**Calculated minimum optical phonon frequency, elastic constant C33 and elastic constant C12, crystals that contain copper**

12 crystals that contain copper, each with its minimum optical phonon frequency, elastic constant C33 and elastic constant C12. The numbers come from my PET-OMat-S calculations in UPET 0.3.1.

| crystal | min. optical phonon at Γ (cm⁻¹) | C33 (GPa) | C12 (GPa) |
|---|---|---|---|
| Cu2Hg2N (P4/mmm) | -58.44 | 37.13 | 112.6 |
| CuGeTe2 (P4/mmm) | -31.60 | 115.63 | 61.4 |
| MgCuBi (P4/nmm) | 10.24 | 80.51 | 26.6 |
| Lu2Ga8Cu (P4/mmm) | 53.93 | 121.73 | 36.3 |
| CuGeTeS (R3m) | 55.54 | 96.12 | 62.7 |
| GaCuAg (P3m1) | 59.54 | 146.58 | 81.6 |
| Li2Cu2SnS4 (I-42m) | 61.10 | 56.17 | 30.0 |
| TiNbAl2Cu4 (P4/mmm) | 68.06 | 168.87 | 64.5 |
| CuAgSn2 (P-3m1) | 77.55 | 87.66 | 54.8 |
| In3CoCu (P3m1) | 93.37 | 176.84 | 66.8 |
| Fe4Ni2Cu (R-3m) | 105.77 | 319.82 | 132.9 |
| TaCu (NiAs type) | 108.24 | 236.30 | 200.7 |

The minimum optical phonon frequency is highest for TaCu, with 108.24 cm⁻¹, and lowest for Cu2Hg2N, with -58.44 cm⁻¹. A higher minimum optical phonon frequency tends to go with a higher elastic constant C33, though not in every case. One exception: Li2Cu2SnS4 has a higher minimum optical phonon frequency than CuGeTe2, 61.10 cm⁻¹ against -31.60 cm⁻¹, but its elastic constant C33 is lower, 56.17 GPa against 115.63 GPa. CuAgSn2 and Lu2Ga8Cu break the tendency too. CuAgSn2 has the higher minimum optical phonon frequency (77.55 cm⁻¹ against 53.93 cm⁻¹), yet its elastic constant C33 is lower (87.66 GPa against 121.73 GPa). In this table I list a negative frequency where the mode is imaginary. An imaginary mode means the structure is not stable in this form.